Here we list 11 films that contain silicon together with their work function and density of states near the Fermi level. The values are results of rSCAN calculations that we run in GPAW 26.7.0. We take the structures from an earlier relaxation with PBE.

```
crystal          crystal structure                     film  work function (eV)  DOS within 0.2 eV of the Fermi level (states/eV per atom)
Si5C(11-20)                      –   7 Å, Si at the surface                5.06                                                        0.2
WMoSi4(110)                   Cmme                    3.9 Å                5.02                                                        0.6
NiSi(110)                     Pmmn                    8.9 Å                4.91                                                        0.2
Pt2SiGe(010)                P2_1/m                    5.5 Å                4.91                                                        0.4
NbW2Si6(110)                  C2/m                    8.6 Å                4.84                                                        0.4
TiTaSi4(010)                P2_1/m                    5.4 Å                4.69                                                        0.5
NiPdSiGe(100)               Pmn2_1                    7.0 Å                4.68                                                        0.4
Si4SnC(11-20)                    –   7 Å, Sn at the surface                4.51                                                        0.2
WSiGe(110)                       –  12 Å, Ge at the surface                4.43                                                        0.6
NbWSi4(100)                   C2/m                    8.0 Å                4.41                                                        0.5
Li2ZnSi3(11-20)               P3m1                    8.1 Å                4.23                                                        0.2
```

We find no clear link between density of states near the Fermi level and work function in these data. The table places Si5C(11-20) at one end of the work function range, with 5.06 eV, and Li2ZnSi3(11-20) at the other, with 4.23 eV.